## Point defects in crystals that contain zirconium: gap between filled and empty levels, defect formation energy and maximum shift of a host atom

The table below gives the gap between filled and empty levels, defect formation energy and maximum shift of a host atom for 14 point defects in crystals that contain zirconium. All numbers come from PBEsol calculations run in VASP 6.6.1.

```json
[
  {"crystal": "Ba3ZrSn2O9", "crystal structure": "P4/mmm", "defect": "Zr-on-Sn antisite, cell of 30 atoms", "gap between filled and empty levels (eV)": 2.7, "defect formation energy (eV)": -5.63, "max. shift of a host atom (Å)": 0.03},
  {"crystal": "ZrHfO4", "crystal structure": "P-4m2", "defect": "Hf-on-Zr antisite, cell of 24 atoms", "gap between filled and empty levels (eV)": 4.3, "defect formation energy (eV)": -0.30, "max. shift of a host atom (Å)": 0.02},
  {"crystal": "ZrHf3O8", "crystal structure": "I-42m", "defect": "Zr-on-Hf antisite (site 1 of 2), cell of 24 atoms", "gap between filled and empty levels (eV)": 4.3, "defect formation energy (eV)": 0.30, "max. shift of a host atom (Å)": 0.02},
  {"crystal": "ZrSiS", "crystal structure": "P4/nmm", "defect": "S-on-Si antisite, cell of 24 atoms", "gap between filled and empty levels (eV)": 0.0, "defect formation energy (eV)": 0.45, "max. shift of a host atom (Å)": 0.07},
  {"crystal": "Zr2NiPtSn2", "crystal structure": "R3m", "defect": "Ni interstitial, cell of 25 atoms", "gap between filled and empty levels (eV)": 0.0, "defect formation energy (eV)": 0.58, "max. shift of a host atom (Å)": 0.08},
  {"crystal": "K2ZrO3", "crystal structure": "Pnma", "defect": "He interstitial, cell of 25 atoms", "gap between filled and empty levels (eV)": 3.9, "defect formation energy (eV)": 0.65, "max. shift of a host atom (Å)": 0.17},
  {"crystal": "Zr2HfTiO8", "crystal structure": "P-42m", "defect": "Ti interstitial, cell of 25 atoms", "gap between filled and empty levels (eV)": 0.7, "defect formation energy (eV)": 1.18, "max. shift of a host atom (Å)": 0.12},
  {"crystal": "ZrHfTiGeO8", "crystal structure": "I-4", "defect": "H interstitial, cell of 25 atoms", "gap between filled and empty levels (eV)": 0.0, "defect formation energy (eV)": 1.91, "max. shift of a host atom (Å)": 0.40},
  {"crystal": "ZrHfTi2O8", "crystal structure": "I-4", "defect": "Cu interstitial, cell of 25 atoms", "gap between filled and empty levels (eV)": 0.0, "defect formation energy (eV)": 4.24, "max. shift of a host atom (Å)": 0.30},
  {"crystal": "BaZr2PbO6", "crystal structure": "Amm2", "defect": "O vacancy (3-fold site), cell of 29 atoms", "gap between filled and empty levels (eV)": 0.7, "defect formation energy (eV)": 5.10, "max. shift of a host atom (Å)": 0.34},
  {"crystal": "ZrHf2TiO8", "crystal structure": "I-4", "defect": "O vacancy (4-fold site), cell of 23 atoms", "gap between filled and empty levels (eV)": 0.4, "defect formation energy (eV)": 5.79, "max. shift of a host atom (Å)": 0.19},
  {"crystal": "ZrO2", "crystal structure": "Pca2_1", "defect": "O vacancy (3-fold site), cell of 23 atoms", "gap between filled and empty levels (eV)": 0.8, "defect formation energy (eV)": 6.25, "max. shift of a host atom (Å)": 0.08},
  {"crystal": "Ba2ZrHfO6", "crystal structure": "P4/mmm", "defect": "Ba vacancy, cell of 29 atoms", "gap between filled and empty levels (eV)": 0.0, "defect formation energy (eV)": 8.73, "max. shift of a host atom (Å)": 0.12},
  {"crystal": "ZrTiO4", "crystal structure": "Pmc2_1", "defect": "Ti vacancy, cell of 23 atoms", "gap between filled and empty levels (eV)": 0.6, "defect formation energy (eV)": 15.86, "max. shift of a host atom (Å)": 1.13}
]
```

Crystals with a larger maximum shift of a host atom tend to have a higher defect formation energy as well. This is a general trend and not a strict rule. Comparing the H interstitial in ZrHfTiGeO8 and the Ba vacancy in Ba2ZrHfO6 shows an exception. The maximum shift of a host atom is larger for the H interstitial in ZrHfTiGeO8 (0.40 Å) than for the Ba vacancy in Ba2ZrHfO6 (0.12 Å). The defect formation energy, however, is lower for the H interstitial in ZrHfTiGeO8 (1.91 eV) than for the Ba vacancy in Ba2ZrHfO6 (8.73 eV). Two conditions apply to the defects. They are neutral. Their energies are taken relative to the pure elements, with which atoms are exchanged.